For 12 crystals that contain silicon, the volume per atom, minimum direct gap and effective hole mass were calculated with PBEsol using VASP and are given below. The mean atomic mass requires no calculation, as the formula determines it.

```
crystal             volume per atom (Å³)  minimum direct gap (eV)  hole mass (mₑ)  mean atomic mass (u)
Ba2SrSi6N2O12 (P3)                13.325                    4.905             2.0                  32.6
HfSi5N8 (Pm)                      11.423                    3.003             1.2                  30.8
ZnAl6SiN8 (Pm)                    10.433                    2.750             1.1                  23.0
SiS2 (C2)                         25.620                    2.381             1.5                  30.7
HfSiGe2O8 (C2/m)                   9.688                    2.354             1.5                  40.0
HfSiO4 (R-3m)                      9.213                    1.680             0.9                  45.1
Si4GePbN8 (Pm)                    11.877                    1.643             1.6                  36.0
MgSiAs2 (Pna2_1)                  23.490                    1.538             0.3                  50.6
HfTiSiGeO8 (Imm2)                 10.018                    1.400             1.7                  37.9
Os2Si3 (P-4c2)                    13.977                    0.774             0.3                  92.9
CrSi2 (P6_422)                    11.588                    0.527             1.1                  36.1
Cu2SiSe3 (Cc)                     20.328                    0.310             0.2                  65.3
```

The minimum direct gap spans from 0.310 eV for Cu2SiSe3 to 4.905 eV for Ba2SrSi6N2O12. Crystals with a larger minimum direct gap tend to have a lower mean atomic mass. HfSiO4 departs from this trend: its minimum direct gap of 1.680 eV exceeds the 0.527 eV of CrSi2, yet its mean atomic mass of 45.1 u is higher than the 36.1 u of CrSi2. Crystals that contain nitrogen, 4 in number, average 3.075 eV in minimum direct gap, while the rest average 1.371 eV. The calculations leave open whether every crystal listed can be made. A number of them have not been realised outside computation.